Each row gives volume per atom, band gap and minimum optical phonon frequency for one of 8 crystals that contain aluminium. The values come from r2SCAN+rVV10 calculations in the unnamed code.

| crystal | volume per atom (Å³) | band gap (eV) | min. optical phonon at Γ (cm⁻¹) |
|---|---|---|---|
| Al3As2P (Imm2) | 21.93 | 1.732 | 101.9 |
| Y2Al8Co (P4/mmm) | 17.71 | 0.000 | 115.7 |
| TaNbAl2Pb4O12 (I4/mmm) | 12.13 | 1.451 | −55.1 |
| AlGaSbAs (R3m) | 25.57 | 0.785 | 58.6 |
| SrHfAl2O6 (P4/mmm) | 9.89 | 2.596 | −211.9 |
| AlOs2Mo (Heusler) | 14.20 | 0.000 | 181.8 |
| NbAlO4 (Pbcn) | 9.98 | 3.212 | 95.7 |
| YAlInN3 (P3m1) | 11.77 | 1.969 | 110.5 |

The band gap and the volume per atom tend to move in opposite directions in this table. The tendency does not hold for Al3As2P and AlOs2Mo. Here Al3As2P has the larger band gap, 1.732 eV against 0.000 eV, but a larger volume per atom, 21.93 Å³ against 14.20 Å³. The 3 crystals that contain oxygen have a mean volume per atom of 10.67 Å³. The others have a mean of 18.24 Å³. The volume per atom ranges from 9.89 Å³ for SrHfAl2O6 to 25.57 Å³ for AlGaSbAs. Negative values in the table stand for imaginary phonon frequencies. An imaginary frequency means that the structure is not stable in this form. Some of these crystals exist only on paper. Calculations like these cannot show whether all of them can be made.